# A table of crystals that contain bismuth with their minimum direct gap and mean nearest-neighbour distance

For 13 crystals that contain bismuth, the table gives the minimum direct gap and mean nearest-neighbour distance. These are calculated values, obtained with r2SCAN in VASP 6.6.1. Unlike the other columns, the mean atomic mass needs no calculation of this kind, since the formula alone fixes it.

```
crystal,structure,minimum direct gap (eV),mean atomic mass (u),mean nearest-neighbour distance (Å)
NaZr2BiO6,P4mm,3.31,51,2.1047
ScBiO3,R3c,3.65,60,2.1065
NaHf2BiO6,P4/mmm,3.14,68,2.1906
BiOF,R-3m,3.64,81,2.3261
LaBiO3,P-3m1,2.95,79,2.3977
CaZnBiF,P4/nmm,0.54,83,2.5983
Ge2Bi2Se5,Cm,0.60,106,2.6490
Si3Bi4,P-43m,0.38,131,2.7265
Sr6BiPN2,Fm-3m,0.70,79,2.7872
Ca2Mg4Bi3P,P3m1,1.03,84,2.8668
TlBiS2,R-3m,0.73,119,2.9371
Ba4BiPS,I4mm,0.96,117,3.1086
CsMnBi,P4/nmm,0.92,132,3.2119
```

If we compare two crystals, the one with the higher mean atomic mass will in most cases also have the larger mean nearest-neighbour distance. CaZnBiF and Sr6BiPN2 go against this. Although CaZnBiF has the higher mean atomic mass of the two (83 u and 79 u), its mean nearest-neighbour distance of 2.5983 Å is smaller than the 2.7872 Å of Sr6BiPN2. The mean nearest-neighbour distance ranges from 2.1047 Å for NaZr2BiO6 up to 3.2119 Å for CsMnBi.